### Results for crystals that contain nickel: maximum atomic spin moment, density, formation energy and mean nearest-neighbour distance

Calculated maximum atomic spin moment, density, formation energy and mean nearest-neighbour distance are given for 13 crystals that contain nickel. The calculations used PBEsol and were run in SIESTA.

| crystal | max. spin moment of an atom (μB) | density (g/cm³) | formation energy (eV/atom) | mean nearest-neighbour distance (Å) |
|---|---|---|---|---|
| NiCu (C2/m) | 0.1 | 9.4 | 0.0421 | 2.4377 |
| SrNi2O6 (P-31m) | 0.3 | 4.6 | -1.2428 | 1.9004 |
| CoNi4AgSn2 (R3m) | 0.8 | 9.8 | 0.0679 | 2.5185 |
| CoNiMo (P3m1) | 0.9 | 9.8 | 0.2165 | 2.5053 |
| Ba2NiWO6 (Fm-3m) | 1.6 | 7.9 | -2.5229 | 2.1308 |
| FeNi (WC type) | 2.4 | 8.8 | 0.0078 | 2.4741 |
| Fe2CoNi (I4/mmm) | 2.5 | 8.8 | -0.0012 | 2.4617 |
| Fe4Co5Ni (Cmmm) | 2.6 | 8.8 | 0.0210 | 2.4150 |
| FeNi3 (I4/mmm) | 2.7 | 9.1 | -0.0770 | 2.4651 |
| Fe3Ni2Pt (Pmma) | 2.8 | 11.3 | -0.1122 | 2.4957 |
| FeNi3 (Fm-3m) | 2.8 | 9.0 | 0.0194 | 2.4082 |
| Fe2Ni2O (Cmmm) | 2.9 | 7.7 | -0.3078 | 1.9652 |
| FeNiF4 (Cmmm) | 3.8 | 4.6 | -1.8284 | 2.0024 |

Crystals with a larger mean nearest-neighbour distance tend to have a higher density as well, though not in every case. The tendency does not hold for FeNi compared with NiCu. With a larger mean nearest-neighbour distance (2.4741 Å, against 2.4377 Å for NiCu), FeNi has a lower density, 8.8 g/cm³ against 9.4 g/cm³. Another case: with mean nearest-neighbour distance values of 2.4617 Å for Fe2CoNi and 2.4082 Å for FeNi3 (Fm-3m), Fe2CoNi has the larger mean nearest-neighbour distance, while its density of 8.8 g/cm³ is lower than the value of 9.0 g/cm³ found for FeNi3 (Fm-3m). The mean density is 6.7 g/cm³ over the 3 crystals that contain oxygen and 8.9 g/cm³ over all other entries.